# Formation energy and volume per atom in crystals that contain tungsten, calculated values

This entry gives formation energy and volume per atom for 14 crystals that contain tungsten. The values come from PBEsol calculations in the unnamed code. The column for mean atomic mass is not computed. It is taken from the chemical formula.

| crystal | structure | formation energy (eV/atom) | mean atomic mass (u) | volume per atom (Å³) |
|---|---|---|---|---|
| Nb4W3 | R-3m | 0.356 | 131.88 | 17.16 |
| WSi2 | P6/mmm | 0.241 | 80.00 | 13.72 |
| WP | wurtzite | 0.061 | 107.41 | 15.84 |
| Ta8W | I4/mmm | -0.016 | 181.27 | 17.42 |
| WSiGe | F222 | -0.080 | 94.85 | 14.14 |
| TaW6N7 | R-3 | -0.192 | 98.72 | 10.13 |
| Ir2W | Cmcm | -0.307 | 189.43 | 14.48 |
| W3Si4 | I4/mmm | -0.394 | 94.84 | 13.67 |
| WMo7N8 | P3m1 | -0.581 | 60.47 | 9.85 |
| ZrHf3W2N6 | R3 | -1.116 | 89.87 | 11.13 |
| NbWO4 | Cmmm | -2.256 | 56.79 | 11.30 |
| TaNb2WO8 | P-1 | -2.438 | 56.55 | 11.48 |
| Li2ZrWO6 | P4/m | -2.488 | 38.49 | 11.58 |
| Hf2TaWO8 | Cmm2 | -2.791 | 70.81 | 11.97 |

There is a tendency here. Crystals with a larger volume per atom usually have a higher mean atomic mass. Hf2TaWO8 goes against this: its volume per atom is larger than that of TaW6N7 (11.97 Å³ against 10.13 Å³), yet its mean atomic mass is lower (70.81 u against 98.72 u). Mean volume per atom: 10.37 Å³ for the 3 crystals that contain nitrogen, 13.89 Å³ for the rest. For volume per atom, the top value is 17.42 Å³, for Ta8W. The bottom value is 9.85 Å³, for WMo7N8.